**Films with (001) faces that contain arsenic: work function and density of states near the Fermi level**

This table holds calculated work function and density of states near the Fermi level for 16 films with (001) faces that contain arsenic. The method was PBE, run in VASP 6.6.1.

```
crystal	crystal structure	film	work function (eV)	DOS within 0.2 eV of the Fermi level (states/eV per atom)
BaNi2As2(001)	C2/m	11.8 Å	4.132	0.709
In5As3P2(001)	–	14 Å, P at the surface	4.513	0.653
VAs(001)	Pnma	12.5 Å	4.647	0.850
YAs(001)	rock salt	11.7 Å	3.941	0.090
WSiAs(001)	–	8 Å, As at the surface	4.841	0.733
CoNiAs2(001)	Pnnm	12.7 Å	5.005	0.655
NiAs2(001)	Pa-3	8.7 Å	4.813	0.411
LiCoAs(001)	P4/nmm	12.3 Å	2.895	0.801
HfNi4As2(001)	–	8 Å, Ni at the surface	4.578	0.838
HfVAs(001)	–	7 Å, As at the surface	2.864	0.661
Ni2AsPS2(001)	P2_1	16.9 Å	4.932	0.509
BaPtAs(001)	P2_13	6.8 Å	3.323	0.325
In5As3N2(001)	–	14 Å, N at the surface	4.494	0.683
W3Si4As2(001)	–	12 Å, As at the surface	4.903	0.676
AlAs(001)	–	8 Å, Al at the surface	4.833	0.551
HfFe2Ni2As2(001)	–	8 Å, Fe at the surface	4.296	1.025
```

The work function says little about the density of states near the Fermi level here. The two do not follow each other in any clear way.